Calculated minimum optical phonon frequency, shear modulus, mean nearest-neighbour distance and elastic constant C12 of crystals that contain ruthenium

The following table contains the minimum optical phonon frequency, shear modulus, mean nearest-neighbour distance and elastic constant C12 of 13 crystals that contain ruthenium. None of the values are measured. They were obtained from calculations with r2SCAN in the unnamed code.

| crystal | structure | min. optical phonon at Γ (cm⁻¹) | shear modulus (GPa) | mean nearest-neighbour distance (Å) | C12 (GPa) |
|---|---|---|---|---|---|
| TiRuGe | P4/nmm | 141 | 59 | 2.59 | 98.21 |
| Ru2Ge3 | I4/mmm | 83 | 71 | 2.59 | 147.15 |
| Ta2CuRu | I4/mmm | 112 | 59 | 2.76 | 230.76 |
| GaAgPtRu | F-43m | 129 | 48 | 2.69 | 180.36 |
| TiRuO4 | P-42_1m | 106 | 101 | 1.93 | 243.49 |
| AgRu3 | P4/mmm | 107 | 107 | 2.65 | 122.38 |
| Ta3GaRu2 | P4/mmm | 65 | 79 | 2.74 | 111.01 |
| RuWGe2 | Heusler | 38 | 34 | 2.66 | 169.34 |
| TaAgPtRu | F-43m | 131 | 47 | 2.73 | 233.79 |
| TaAlNiRu | P4mm | 133 | 63 | 2.59 | 144.76 |
| AlAgPtRu | F-43m | 139 | 58 | 2.68 | 178.97 |
| Nb2CuRu | I4/mmm | 151 | 46 | 2.76 | 214.04 |
| NbRuCN | R3m | 182 | 87 | 2.07 | 218.79 |

The minimum optical phonon frequency ranges from 38 cm⁻¹ for RuWGe2 to 182 cm⁻¹ for NbRuCN. For the crystals listed, the minimum optical phonon frequency and the elastic constant C12 appear to vary independently of each other. These calculations say nothing about whether every crystal listed can actually be made, and some exist only on paper.